### Calculated values of defect formation energy and density of states near the Fermi level across point defects in crystals that contain oxygen

We compute the defect formation energy and density of states near the Fermi level of 10 point defects in crystals that contain oxygen with PBEsol, using VASP, and collect the results in the table below.

| crystal | crystal structure | defect | defect formation energy (eV) | DOS within 0.4 eV of the Fermi level (states/eV per atom) |
|---|---|---|---|---|
| Zr4Pd2O | Fd-3m | O vacancy, cell of 27 atoms | 6.2 | 1.05 |
| Sr2TiNbO6 | P4/mmm | O vacancy (next to 2 Ti), cell of 29 atoms | 6.1 | 0.31 |
| TiWO4 | Pnc2 | O vacancy (next to 1 Ti and 2 W), cell of 23 atoms | 5.3 | 0.51 |
| Hf2CO | R-3m | C vacancy, cell of 27 atoms | 3.1 | 0.35 |
| TaCrO4 | Cmmm | Cr-on-Ta antisite, cell of 24 atoms | 3.0 | 0.23 |
| NaNiO2 | C2/m | O vacancy, cell of 35 atoms | 2.3 | 0.32 |
| BaSrNb2O6 | P4/mmm | H interstitial, cell of 31 atoms | 1.4 | 0.23 |
| Ag5Pb2O6 | P-31m | Ag vacancy (6-fold site), cell of 25 atoms | 0.5 | 0.09 |
| IrO2 | P4_2/mnm | Ir vacancy, +0.75% biaxial strain in the (001) plane, cell of 23 atoms | 0.4 | 0.55 |
| IrWO6 | P4/mmm | W-on-Ir antisite, cell of 32 atoms | -6.5 | 0.37 |

The entries do not reveal a consistent dependence of the defect formation energy on the density of states near the Fermi level. Of all entries, the O vacancy in Zr4Pd2O shows the highest defect formation energy, at 6.2 eV, while the W-on-Ir antisite in IrWO6 shows the lowest defect formation energy, at -6.5 eV. All defects are neutral, and their energies refer to atoms exchanged with the pure elements.